Each row of the table corresponds to one of 16 films with (100) faces and gives its density of states near the Fermi level and work function. The values were calculated with LDA using SIESTA. The geometries come from an earlier relaxation with PBEsol and were kept as they were for the present calculations.

\begin{tabular}{lrrrr}
\hline
crystal & crystal structure & film & DOS within 0.2 eV of the Fermi level (states/eV per atom) & work function (eV) \\
\hline
CoP(100) & Pnma & 5.0 Å & 0.86 & 5.20 \\
CoPtSiGe(100) & P2\_1 & 4.8 Å & 0.77 & 4.99 \\
NiPtSi2(100) & Pmn2\_1 & 5.2 Å & 0.43 & 4.81 \\
NiPtMo(100) & Imm2 & 6.7 Å & 1.11 & 4.75 \\
TaSiAs(100) & P4/nmm & 7.0 Å & 0.63 & 4.61 \\
Al2CoCu(100) & Pmn2\_1 & 4.1 Å & 0.60 & 4.60 \\
TiNbSi4(100) & Pmma & 3.6 Å & 0.72 & 4.40 \\
ZrNiSi2(100) & Pmn2\_1 & 3.9 Å & 0.45 & 4.35 \\
Mn2Sb(100) & P4/nmm & 9.7 Å & 1.09 & 4.25 \\
CaPd2As2(100) & I4/mmm & 8.6 Å & 0.37 & 4.18 \\
TiAl3(100) & I4/mmm & 3.8 Å & 1.09 & 4.03 \\
CaCo2Si2(100) & – & 10 Å, Co at the surface & 0.66 & 3.99 \\
BaNi2AsP(100) & I4mm & 7.9 Å & 0.84 & 3.66 \\
TaNbN(100) & P4/nmm & 4.7 Å & 0.81 & 3.61 \\
Hf4CuAg(100) & C2/m & 17.0 Å & 1.09 & 3.56 \\
YMnAl(100) & P4/nmm & 10.5 Å & 1.05 & 3.41 \\
\hline
\end{tabular}

Among the crystals listed, the highest density of states near the Fermi level belongs to NiPtMo(100) (1.11 states/eV per atom) and the lowest density of states near the Fermi level to CaPd2As2(100) (0.37 states/eV per atom). No clear trend connects the density of states near the Fermi level with the work function here. Although the density of states near the Fermi level of NiPtMo(100) is close to that of Hf4CuAg(100), at 1.11 states/eV per atom compared with 1.09 states/eV per atom, the two crystals have clearly different work functions, 4.75 eV for NiPtMo(100) and 3.56 eV for Hf4CuAg(100).